### Table of lattice parameter c and formation energy for a set of crystals of space group P4/mmm that contain carbon

The following table gives calculated values for 15 crystals of space group P4/mmm that contain carbon. The lattice parameter c and formation energy were computed with LDA, and all runs were performed with SIESTA.

| crystal | c (Å) | formation energy (eV/atom) |
|---|---|---|
| NbAlC2 | 4.35 | −0.089 |
| Mn6SiSnC2 | 3.74 | −0.144 |
| Mn6AlSnC2 | 3.78 | −0.147 |
| MgCoNi2C | 3.66 | −0.177 |
| ZrWC2 | 4.43 | −0.420 |
| ZrVC2 | 4.36 | −0.546 |
| TaNbC2 | 4.41 | −0.707 |
| TiVC2 | 4.17 | −0.768 |
| ZrNbC2 | 4.52 | −0.810 |
| ZrTaC2 | 4.51 | −0.856 |
| TiNbC2 | 4.35 | −0.858 |
| HfTaC2 | 4.48 | −0.938 |
| HfTiC2 | 4.43 | −0.974 |
| Zr2PC | 4.94 | −0.989 |
| ZrHfC2 | 4.61 | −1.022 |

Where the lattice parameter c is larger, the formation energy is usually lower. The comparison of ZrWC2 with TiNbC2 runs against this tendency. Although the lattice parameter c of ZrWC2 is larger, at 4.43 Å compared with 4.35 Å, its formation energy of −0.420 eV/atom is higher than the −0.858 eV/atom of TiNbC2.